Calculation of density of states near the Fermi level and work function for films with (100) faces

For 8 films with (100) faces, the density of states near the Fermi level and work function were calculated with r2SCAN using VASP 6.6.1, and the values are given below.

| crystal | crystal structure | film | DOS within 0.2 eV of the Fermi level (states/eV per atom) | work function (eV) |
|---|---|---|---|---|
| PtSi(100) | Pnma | 11.2 Å | 0.238 | 5.043 |
| HfTiN2(100) | C2/m | 9.3 Å | 0.394 | 3.444 |
| TiTaSi4(100) | Amm2 | 8.8 Å | 0.448 | 4.647 |
| In(100) | I4/mmm | 13.4 Å | 0.512 | 4.048 |
| ZrAl3(100) | I4/mmm | 6.0 Å | 0.644 | 4.362 |
| TaMoO4(100) | Cmmm | 3.5 Å | 0.685 | 6.212 |
| Ta8Pd(100) | I4/mmm | 14.4 Å | 0.927 | 3.928 |
| Ni4Mo(100) | I4/m | 5.7 Å | 1.279 | 4.845 |

The values show no evident connection between the density of states near the Fermi level and the work function. The work function ranges from 3.444 eV for HfTiN2(100) to 6.212 eV for TaMoO4(100).